In the following table you will find 7 films with (001) faces together with their surface energy, band gap and ionisation energy. All of these numbers were calculated with PBEsol in Quantum ESPRESSO.

| crystal | crystal structure | film | surface energy (J/m²) | band gap (eV) | ionisation energy (eV) |
|---|---|---|---|---|---|
| CsSi(001) | Cmcm | 7.8 Å | 0.365 | 0.27 | 2.3 |
| ZrTiO4(001) | P2_1 | 10.2 Å | 2.522 | 2.58 | 4.1 |
| Y2O3(001) | P-42_1c | 11.7 Å | 1.314 | 2.42 | 4.1 |
| HfTiO4(001) | P2_1 | 5.1 Å | 2.506 | 2.90 | 4.7 |
| Na2CdSnS4(001) | I-42m | 6.6 Å | 0.668 | 0.67 | 6.5 |
| ScAlO3(001) | Pnma | 7.4 Å | 1.824 | 3.73 | 6.5 |
| GeSnO4(001) | P2_1/c | 5.1 Å | 1.348 | 1.10 | 7.4 |

I find the largest band gap for ScAlO3(001), 3.73 eV, and the smallest for CsSi(001), 0.27 eV. A larger band gap usually goes with a higher surface energy here. ScAlO3(001) and ZrTiO4(001) go against this: with 3.73 eV against 2.58 eV, ScAlO3(001) has the larger band gap, while its surface energy (1.824 J/m²) is lower than that of ZrTiO4(001) (2.522 J/m²).